Films that contain silicon and their surface energy relative to the bulk and H2, ionisation energy and band gap

This table presents the surface energy relative to the bulk and H2, ionisation energy and band gap of 10 films that contain silicon. The values were computed with r2SCAN using GPAW 26.7.0.

```
crystal          crystal structure              film  surface energy against bulk and H2 (J/m²)  ionisation energy (eV)  band gap (eV)
SiC(11-20)                wurtzite   7.7 Å, H-capped                                      -0.01                   5.339           3.48
Si3Sn(100)                  Pmn2_1   6.0 Å, H-capped                                       0.18                   4.933           1.64
Si3GeSn2(11-20)               P3m1   6.1 Å, H-capped                                       0.06                   4.912           1.60
SiSn(010)                     Imm2   7.4 Å, H-capped                                       0.22                   4.834           1.20
SiGe3(100)                    C2/m   6.5 Å, H-capped                                       0.30                   4.821           1.36
Si5Sn(11-20)                  P3m1   8.0 Å, H-capped                                       0.08                   4.813           1.41
Si2Sn(100)                   I-4m2   6.1 Å, H-capped                                       0.21                   4.717           1.18
SiGe(110)              zinc blende   9.9 Å, H-capped                                       0.26                   4.646           1.32
Si2Ge3Sn(100)                I-4m2   8.1 Å, H-capped                                       0.27                   4.470           1.07
SiGe2(100)                    C2/m  17.8 Å, H-capped                                       0.27                   4.460           1.03
```

The surface energy relative to the bulk and H2 is highest for SiGe3(100), with 0.30 J/m², and lowest for SiC(11-20), with -0.01 J/m². A larger band gap is usually accompanied by a lower surface energy relative to the bulk and H2 in this table. Not every crystal fits. SiGe3(100) has a larger band gap than Si2Sn(100) (1.36 eV against 1.18 eV), but a higher surface energy relative to the bulk and H2 (0.30 J/m² against 0.21 J/m²). Splitting the table into the 5 crystals that contain germanium and the remainder gives mean surface energies relative to the bulk and H2 of 0.23 J/m² and 0.14 J/m², respectively.